## Density of states near the Fermi level, mean nearest-neighbour distance and density in a set of elemental crystals

The table covers 10 elemental crystals. Its columns give the density of states near the Fermi level, mean nearest-neighbour distance and density, computed with mBEEF in VASP.

```json
[
  {"crystal": "Sn", "structure": "bcc", "DOS within 0.2 eV of the Fermi level (states/eV per atom)": 0.541, "mean nearest-neighbour distance (Å)": 3.2253, "density (g/cm³)": 7.633},
  {"crystal": "Sn", "structure": "P-62m", "DOS within 0.2 eV of the Fermi level (states/eV per atom)": 0.550, "mean nearest-neighbour distance (Å)": 3.2133, "density (g/cm³)": 7.501},
  {"crystal": "Ti", "structure": "hcp", "DOS within 0.2 eV of the Fermi level (states/eV per atom)": 0.939, "mean nearest-neighbour distance (Å)": 2.8572, "density (g/cm³)": 4.654},
  {"crystal": "Sn", "structure": "diamond", "DOS within 0.2 eV of the Fermi level (states/eV per atom)": 0.045, "mean nearest-neighbour distance (Å)": 2.8390, "density (g/cm³)": 5.595},
  {"crystal": "Ta", "structure": "hcp", "DOS within 0.2 eV of the Fermi level (states/eV per atom)": 1.190, "mean nearest-neighbour distance (Å)": 2.8347, "density (g/cm³)": 16.914},
  {"crystal": "Nb", "structure": "hcp", "DOS within 0.2 eV of the Fermi level (states/eV per atom)": 1.326, "mean nearest-neighbour distance (Å)": 2.8287, "density (g/cm³)": 8.518},
  {"crystal": "Nb", "structure": "Pm-3n", "DOS within 0.2 eV of the Fermi level (states/eV per atom)": 1.400, "mean nearest-neighbour distance (Å)": 2.6964, "density (g/cm³)": 8.587},
  {"crystal": "Ta", "structure": "Pm-3n", "DOS within 0.2 eV of the Fermi level (states/eV per atom)": 1.098, "mean nearest-neighbour distance (Å)": 2.6856, "density (g/cm³)": 16.927},
  {"crystal": "W", "structure": "Pm-3n", "DOS within 0.2 eV of the Fermi level (states/eV per atom)": 0.294, "mean nearest-neighbour distance (Å)": 2.5755, "density (g/cm³)": 19.497},
  {"crystal": "Co", "structure": "hcp", "DOS within 0.2 eV of the Fermi level (states/eV per atom)": 0.806, "mean nearest-neighbour distance (Å)": 2.4529, "density (g/cm³)": 9.357}
]
```

Compare the density with the mean nearest-neighbour distance. In most cases the crystal whose density is higher has the smaller mean nearest-neighbour distance. Compare Sn (bcc) and Ti. Sn (bcc) has the higher density, 7.633 g/cm³ against 4.654 g/cm³. But its mean nearest-neighbour distance, 3.2253 Å, is larger than the 2.8572 Å of Ti. The mean nearest-neighbour distance ranges from 2.4529 Å for Co to 3.2253 Å for Sn (bcc).